Using GPAW 26.7.0, I obtained the maximum atomic spin moment and density of states near the Fermi level of 20 point defects in crystals that contain cobalt at the PBEsol level. These calculated values are listed in the table.

```
crystal,crystal structure,defect,max. spin moment of an atom (μB),DOS within 0.4 eV of the Fermi level (states/eV per atom)
CrCoS2Br2,–,"Br-on-S antisite (site 2 of 2), sheet, cell of 36 atoms",2.63,0.32
MnCo2Si,Heusler,"Al-doped, cell of 32 atoms",2.82,0.39
Al4Co2NiIr,Pmmm,25% Cu,0.00,0.45
MnCo2Ge,Heusler,12.5% V,2.97,0.46
Al4CoNi3,Pmmm,16.7% Ag,0.24,0.47
CoSi,CsCl type,"Cu-doped, cell of 32 atoms",0.57,0.63
Fe3Co3O8,R-3m,"Co vacancy (6-fold site), cell of 27 atoms",2.27,0.74
TiAlCo2,P4/mmm,"Co-on-Ti antisite, cell of 32 atoms",1.22,0.76
Fe2Co3Cu3,P-4m2,8.33% Ni,2.62,0.80
Co2Ge,Pnma,25% As,0.56,1.00
FeCo,Cmmm,"Fe vacancy, cell of 31 atoms",2.58,1.01
Co5Pd,R32,"Ru-doped, cell of 24 atoms",1.82,1.02
Fe4CoNiPt2,Amm2,25% Ga,2.50,1.03
Fe3Co2Pt,P4/mmm,12.5% Ru,2.77,1.06
FeCo2Ge,Heusler,"Al-doped, cell of 32 atoms",2.68,1.08
Co,fcc,"Pb-doped, cell of 27 atoms",1.66,1.11
CoNiPt,I4mm,"Pt-on-Ni antisite, cell of 27 atoms",1.87,1.13
TaNbCo6,Fm-3m,"Ta vacancy, cell of 31 atoms",1.03,1.17
HfCo2,cubic Laves,"Fe-doped, cell of 24 atoms",1.40,1.28
Co3Rh,Cu3Au type,"Au-doped, cell of 32 atoms",1.70,1.35
```

The calculated maximum atomic spin moment is smallest for Al4Co2NiIr with 25% Cu, with 0.00 μB, and largest for MnCo2Ge with 12.5% V, with 2.97 μB. In this table I find no clear relation between the density of states near the Fermi level and the maximum atomic spin moment.